### Exercise on point defects in crystals that contain mercury: change in volume per atom and distance to the site's neighbours

Using MACE at the MACE-MPA-0 level, we computed the change in volume per atom and distance to the site's neighbours of 6 point defects in crystals that contain mercury. The table collects these results.

```
crystal     crystal structure                                            defect  change in volume (%)  mean distance to neighbours (Å)
Hg3SeSBr2                  C2                                          16.7% Al                11.313                            2.287
Cd2HgTe3                 P3m1                        Se-doped, cell of 24 atoms                -1.630                            2.746
Cu2HgSnTe4              I-42m                        Bi-doped, cell of 32 atoms                 1.101                            3.016
ZnHgTeSe                 Pmm2                                           12.5% I                 1.492                            3.034
CdHgTeSe                 Pmm2                                          12.5% Cl                 0.819                            3.136
K4HgP2                   R-3m  25% Ba, +0.8% biaxial strain in the (0001) plane                 3.608                            3.645
```

The change in volume per atom is largest for Hg3SeSBr2 with 16.7% Al, at 11.313 %, and smallest for Se-doped Cd2HgTe3, at -1.630 %. The change in volume per atom does not follow the distance to the site's neighbours in any recognisable way in this set.